This table lists the distance to the site's neighbours and maximum gap near the Fermi level of 13 point defects in crystals that contain selenium. All values were calculated with PBEsol in the unnamed code.

| crystal | crystal structure | defect | mean distance to neighbours (Å) | max. gap near the Fermi level (eV) |
|---|---|---|---|---|
| MgSe | wurtzite | Ge-doped, cell of 48 atoms | 2.6824 | 0.859 |
| AlGa2In3Se3S3 | – | As-doped, sheet, cell of 36 atoms | 2.6116 | 1.020 |
| Ag2HgSiSe2S2 | C2 | O-doped, cell of 32 atoms | 1.6035 | 0.333 |
| In2SeS | – | Sb-doped, sheet, cell of 32 atoms | 2.7501 | 1.145 |
| Pb8Te4Se3S | C2/m | 12.5% Bi | 3.1841 | 0.267 |
| WMoSe2S2 | – | 8.33% Cl, sheet | 2.4669 | 1.192 |
| Ga2Se3 | Cc | Bi-doped, cell of 50 atoms | 2.7036 | 0.694 |
| Ag2WSe4 | – | Ta-doped, sheet, cell of 28 atoms | 2.4278 | 1.107 |
| ZnCdSeS | R3m | B-doped, cell of 32 atoms | 1.9528 | 0.585 |
| Cu4SeO | P-43m | Br-doped, cell of 24 atoms | 2.2643 | 0.826 |
| Mg2ZnSe2S | Cmc2_1 | Cu-doped, cell of 48 atoms | 2.3413 | 2.080 |
| Ge2SeS | – | Bi-doped, sheet, cell of 32 atoms | 2.8245 | 0.827 |
| Zn5Te4Se | R3m | Hg-doped, cell of 40 atoms | 2.7581 | 0.547 |

In this table, the distance to the site's neighbours and the maximum gap near the Fermi level show no clear relation.